Below are 6 crystals of space group Imm2 that contain nitrogen with their band gap, maximum zone-centre phonon frequency without LO shift, volume per atom and minimum optical phonon frequency. All values were calculated with PBEsol using VASP.

| crystal | band gap (eV) | max. phonon at Γ, no LO shift (cm⁻¹) | volume per atom (Å³) | min. optical phonon at Γ (cm⁻¹) |
|---|---|---|---|---|
| ScAlInN3 | 1.9 | 600 | 10.778 | -99 |
| AlGa2N3 | 2.4 | 700 | 11.062 | 175 |
| AlGa2AsN2 | 0.0 | 640 | 14.215 | 102 |
| AlGa2As2N | 0.0 | 485 | 18.011 | 63 |
| KNO2 | 2.4 | 1332 | 18.424 | 96 |
| GaB2N3 | 2.8 | 951 | 7.405 | 278 |

On the whole, the maximum zone-centre phonon frequency without LO shift rises with the band gap. For ScAlInN3 and AlGa2AsN2 the order is different: ScAlInN3 has the larger band gap (1.9 eV versus 0.0 eV), while its maximum zone-centre phonon frequency without LO shift (600 cm⁻¹) is lower than that of AlGa2AsN2 (640 cm⁻¹). Phonon frequencies listed as negative are imaginary. Where they occur, the structure is not stable in this form.